# Outward shift of the neighbours, gap between filled and empty levels and defect formation energy for a set of point defects in crystals that contain sulfur

VASP was used to compute the outward shift of the neighbours, gap between filled and empty levels and defect formation energy of 9 point defects in crystals that contain sulfur with PBEsol. The table collects the results.

| crystal | crystal structure | defect | mean outward shift of neighbours (Å) | gap between filled and empty levels (eV) | defect formation energy (eV) |
|---|---|---|---|---|---|
| PtS | P4_2/mmc | Pt vacancy, −1% biaxial strain in the (001) plane, cell of 31 atoms | -0.029 | 0.00 | 1.95 |
| Zn3SeS2 | R3m | Zn vacancy (site 1 of 6), cell of 35 atoms | -0.083 | 0.00 | 3.76 |
| Zr2HfS6 | P-3m1 | S vacancy (next to 3 S and 4 Zr), cell of 35 atoms | -0.157 | 0.00 | -0.08 |
| Na2Cd3S4 | P-43m | Na vacancy (site 1 of 2), cell of 35 atoms | -0.050 | 0.00 | 2.22 |
| Pb2SeS | Pmmm | Se-on-S antisite, +0.75% biaxial strain in the (100) plane, cell of 32 atoms | 0.049 | 0.02 | -0.04 |
| Zn2TeS | R3m | S-on-Te antisite, cell of 28 atoms | -0.221 | 0.49 | -0.98 |
| CdZnS2 | P3m1 | Zn-on-Cd antisite (site 3 of 3), cell of 36 atoms | -0.162 | 1.27 | -0.49 |
| Zn3Cd2S5 | R3m | S vacancy (site 1 of 5), cell of 29 atoms | -0.331 | 1.61 | 2.12 |
| Mg3SeS2 | I-4m2 | Se vacancy, cell of 29 atoms | -0.300 | 1.93 | 3.79 |

At the top for outward shift of the neighbours stands the Se-on-S antisite in Pb2SeS, with 0.049 Å. At the bottom stands the S vacancy in Zn3Cd2S5, with -0.331 Å. Crystals with a larger gap between filled and empty levels mostly have a smaller outward shift of the neighbours. The rule is not strict, though. The tendency does not hold for the Se-on-S antisite in Pb2SeS and the Zn vacancy in Zn3SeS2. With 0.02 eV against 0.00 eV, the Se-on-S antisite in Pb2SeS has the larger gap between filled and empty levels, but with 0.049 Å against -0.083 Å, its outward shift of the neighbours is larger. The defect energies refer to the pure elements as the source and sink of atoms. The defects themselves are neutral.